### Films with (10-10) faces, mean nearest-neighbour distance and surface energy

Table of mean nearest-neighbour distance and surface energy for 13 films with (10-10) faces. The calculations were done in LAMMPS with EAM.

```
crystal	crystal structure	film	mean nearest-neighbour distance (Å)	surface energy (J/m²)
Ru(10-10)	hcp	14.0 Å	2.65	2.9
TaW6(10-10)	R-3	6.8 Å	2.70	2.7
NiPt(10-10)	R-3m	3.9 Å	2.49	2.7
CuPt(10-10)	R-3m	6.2 Å	2.54	2.6
WMo2(10-10)	CdI2 type	7.6 Å	2.67	2.6
Co(10-10)	hcp	10.8 Å	2.47	2.4
TaCo2(10-10)	P6_3/mmc	12.2 Å	2.47	2.3
Al2Cu(10-10)	P-3m1	14.7 Å	2.62	1.3
CoAg(10-10)	R-3m	4.7 Å	2.52	1.3
Cu(10-10)	hcp	8.7 Å	2.52	1.3
AlAg(10-10)	R-3m	4.2 Å	2.77	1.1
Al3Cu(10-10)	P-3m1	9.6 Å	2.56	0.9
Mg5Pb(10-10)	P-62m	9.6 Å	3.19	0.5
```

There is no obvious pattern linking mean nearest-neighbour distance to surface energy among these crystals.